Calculated maximum atomic spin moment, volume per atom and band gap on the k-point mesh of crystals that contain caesium

This section reports maximum atomic spin moment, volume per atom and band gap on the k-point mesh of 7 crystals that contain caesium, computed with PBE+U in VASP 6.6.1. A gap below 0.1 eV counts as zero. The mean atomic mass requires no calculation beyond the formula of each crystal.

```
crystal              max. spin moment of an atom (μB)  mean atomic mass (u)  volume per atom (Å³)  gap on the k-point mesh (eV)
Cs4NiO3 (P-1)                                     1.6                  79.8                  27.2                          1.63
Cs2Co3CuF12 (R-3m)                                3.1                  40.8                  15.8                          0.00
CsCrGeO4 (Pna2_1)                                 2.9                  45.9                  18.7                          1.65
CsNiSiO4 (P31c)                                   2.1                  40.5                  17.0                          1.62
Cs2Fe2As2O9 (P-1)                                 4.2                  44.8                  19.7                          3.10
CsNa2Mn2F7 (I4/mmm)                               4.7                  35.1                  15.9                          3.77
CsVCuO4 (P31c)                                    0.6                  44.5                  19.3                          0.00
```

The maximum atomic spin moment and the band gap on the k-point mesh broadly rise together: a larger maximum atomic spin moment usually comes with a larger band gap on the k-point mesh. Cs2Co3CuF12 and Cs4NiO3 do not follow this tendency. Cs2Co3CuF12 has the larger maximum atomic spin moment (3.1 μB against 1.6 μB), but its band gap on the k-point mesh (0.00 eV) is smaller than that of Cs4NiO3 (1.63 eV).